### Crystals of space group I-4: basal-plane lattice thermal conductivity at 300 K, minimum optical phonon frequency and band gap

For 8 crystals of space group I-4 I calculated the basal-plane lattice thermal conductivity at 300 K, minimum optical phonon frequency and band gap with PBEsol, using the unnamed code, and collected the results in the table below.

| crystal | basal-plane lattice thermal conductivity at 300 K (W/(m K)) | min. optical phonon at Γ (cm⁻¹) | band gap (eV) |
|---|---|---|---|
| Zr2SiGeO8 | 11.87 | 158 | 4.085 |
| ZnCu2GeS4 | 11.28 | 81 | 0.601 |
| ZnAg2GeTe4 | 2.10 | 29 | 0.000 |
| ZnCu2PbS4 | 7.21 | 71 | 0.000 |
| Hg2GeSnAs4 | 1.45 | 22 | 0.000 |
| Cd2GeSnAs4 | 6.80 | 41 | 0.000 |
| ZnCu2PbSe4 | 4.98 | 56 | 0.000 |
| ZnIn2Te4 | 2.49 | 49 | 0.870 |

As a rough rule, crystals with a higher minimum optical phonon frequency here also tend to have a higher basal-plane lattice thermal conductivity at 300 K, though not in every case. ZnCu2PbSe4 and Cd2GeSnAs4 go against the trend. The minimum optical phonon frequency is higher for ZnCu2PbSe4 (56 cm⁻¹ versus 41 cm⁻¹), but the basal-plane lattice thermal conductivity at 300 K of ZnCu2PbSe4 (4.98 W/(m K)) is lower than that of Cd2GeSnAs4 (6.80 W/(m K)). The highest minimum optical phonon frequency in the table belongs to Zr2SiGeO8 (158 cm⁻¹). The lowest belongs to Hg2GeSnAs4 (22 cm⁻¹).